**Log entry: minimum optical phonon frequency and bulk modulus of crystals of three elements**

This entry collects 11 crystals of three elements. For each one I list the minimum optical phonon frequency and bulk modulus, calculated in UPET 0.3.1 at the PET-OMAD-S level.

| crystal | structure | min. optical phonon at Γ (cm⁻¹) | bulk modulus (GPa) |
|---|---|---|---|
| TaNbN | Cm | 109 | 248.43 |
| TaW2Mo | F-43m | 165 | 260.36 |
| LaInGe | P6_3/mmc | −61 | 58.80 |
| VWN2 | P-6m2 | 210 | 337.21 |
| WMoGe2 | P2_1 | 90 | 205.02 |
| Hf5SiN8 | F-43m | 60 | 227.72 |
| Nb6AlAs | Pm-3 | 98 | 150.38 |
| Ba3Sc2S6 | I4/mmm | 43 | 51.03 |
| NbWO5 | Pmc2_1 | 58 | 25.96 |
| Ta2Al5Ag | P4/mmm | 47 | 134.33 |
| Zn3Pt4Ge3 | P2/m | 64 | 144.29 |

As a rough rule, a higher bulk modulus comes with a higher minimum optical phonon frequency in these crystals. Compare LaInGe and NbWO5. The bulk modulus of LaInGe is higher (58.80 GPa against 25.96 GPa), and still its minimum optical phonon frequency is lower (−61 cm⁻¹ against 58 cm⁻¹). I have written imaginary phonon frequencies as negative values in the table. A structure with any of them is not stable in this form.